**Crystals that contain bromine: density of states near the Fermi level, net spin moment per atom and volume per atom**

The table below lists the density of states near the Fermi level, net spin moment per atom and volume per atom of 11 crystals that contain bromine, calculated with rVV10 in the unnamed plane-wave code.

```
crystal	DOS within 0.2 eV of the Fermi level (states/eV per atom)	net moment per atom (μB)	volume per atom (Å³)
FeBr2 (CdI2 type)	1.0	1.33	25.0
ReSbBr (P-6m2)	1.0	0.18	23.3
ScVBr6 (P-31m)	0.7	0.25	29.3
TiCrBr2O2 (Pmm2)	0.7	0.67	18.4
MnFePBr (Pmm2)	0.6	0.96	18.6
CdFeBr4 (C2/m)	0.6	0.67	27.5
VMoBr6 (P-31m)	0.6	0.51	28.0
TiGaS2Br2 (Pmm2)	0.5	0.16	23.8
CrCuBr4 (P2/m)	0.5	0.50	24.8
FeNi2Br5Cl (P3m1)	0.4	0.89	23.5
Mg2FeBr5Cl (P3m1)	0.3	0.44	25.5
```

The net spin moment per atom ranges from 0.16 μB for TiGaS2Br2 to 1.33 μB for FeBr2. The net spin moment per atom and the volume per atom show no clear relation in this table.